Exercise: volume per atom and formation energy of crystals that contain vanadium

Below are 7 crystals that contain vanadium. Their volume per atom and formation energy were computed at the PBE level with VASP. The mean atomic mass is not a calculated result. It follows directly from the chemical formula.

```
crystal            volume per atom (Å³)  formation energy (eV/atom)  mean atomic mass (u)
Zr2VRu3Si3 (Amm2)                  15.3                      −0.779                  69.0
TaVS5 (C2/m)                       28.2                      −0.562                  56.0
Ta4V3C7 (R-3m)                     10.3                      −0.543                  68.6
HoV9Ge4 (I4/mcm)                   15.7                      −0.192                  65.3
TbDyVB2 (Pnma)                     18.5                       0.097                  78.8
VCd7Ge (Cmmm)                      21.8                       0.173                 101.2
YV4Tl8 (I4/mmm)                    22.9                       0.345                 148.3
```

There is a general trend between the mean atomic mass and the formation energy. It is not strict, but a higher mean atomic mass mostly means a higher formation energy. An example against the trend is Zr2VRu3Si3 compared with HoV9Ge4. With 69.0 u against 65.3 u, Zr2VRu3Si3 has the higher mean atomic mass. Its formation energy, however, is lower: −0.779 eV/atom against −0.192 eV/atom. For YV4Tl8 the formation energy is 0.345 eV/atom, the highest value in the table. For Zr2VRu3Si3 it is −0.779 eV/atom, the lowest value.